Calculated with optB88-vdW in CP2K 2026.2, the density and volume per atom of 14 crystals of four elements are collected in the table below.

```json
[
  {"crystal": "TiAlRuW (F-43m)", "density (g/cm³)": 9.99, "volume per atom (Å³)": 14.96},
  {"crystal": "ZrTiSi2Ge2 (F222)", "density (g/cm³)": 5.59, "volume per atom (Å³)": 16.86},
  {"crystal": "ScHfV2W2 (Imm2)", "density (g/cm³)": 11.08, "volume per atom (Å³)": 17.32},
  {"crystal": "TaWAs2Cl2 (P-6m2)", "density (g/cm³)": 8.29, "volume per atom (Å³)": 19.54},
  {"crystal": "TiWMo2Se8 (Pmm2)", "density (g/cm³)": 6.74, "volume per atom (Å³)": 21.67},
  {"crystal": "AlGa3As2P2 (Pm)", "density (g/cm³)": 4.17, "volume per atom (Å³)": 22.31},
  {"crystal": "Zn3TlAs2P (P-6m2)", "density (g/cm³)": 6.01, "volume per atom (Å³)": 22.93},
  {"crystal": "CuBiSeCl2 (Cmcm)", "density (g/cm³)": 5.87, "volume per atom (Å³)": 23.92},
  {"crystal": "Zr4TeSe2S5 (Cm)", "density (g/cm³)": 4.50, "volume per atom (Å³)": 24.94},
  {"crystal": "Hf2WSiO8 (P3m1)", "density (g/cm³)": 3.79, "volume per atom (Å³)": 25.46},
  {"crystal": "AlGa4Sb2As3 (Cm)", "density (g/cm³)": 4.86, "volume per atom (Å³)": 26.46},
  {"crystal": "LaYC2I2 (Cm)", "density (g/cm³)": 5.20, "volume per atom (Å³)": 26.92},
  {"crystal": "Cs2ScAgCl6 (Fm-3m)", "density (g/cm³)": 3.66, "volume per atom (Å³)": 28.64},
  {"crystal": "SrPbPI (R3m)", "density (g/cm³)": 5.48, "volume per atom (Å³)": 34.29}
]
```

The highest density in the table belongs to ScHfV2W2 (11.08 g/cm³), the lowest to Cs2ScAgCl6 (3.66 g/cm³). Where density is higher, volume per atom is usually smaller. Against the tendency, SrPbPI shows a higher density than AlGa3As2P2 (5.48 g/cm³ vs. 4.17 g/cm³), while its volume per atom is larger (34.29 Å³ vs. 22.31 Å³). Although SrPbPI takes up more volume per atom than AlGa3As2P2, its mean atomic mass of 113.17 u, against 55.99 u, is what makes it the denser of the two. Likewise, TiWMo2Se8 shows a higher density than ZrTiSi2Ge2 (6.74 g/cm³ vs. 5.59 g/cm³), while its volume per atom is larger (21.67 Å³ vs. 16.86 Å³). Compared with ZrTiSi2Ge2, TiWMo2Se8 has a larger volume per atom, yet it is denser. Its heavier atoms, 87.95 u on average against 56.75 u, account for this. Averaged over the 5 crystals that contain tungsten, the density is 7.98 g/cm³, against 5.04 g/cm³ for the rest.

These results say nothing about whether each crystal can be made. Several of the candidates exist only on paper.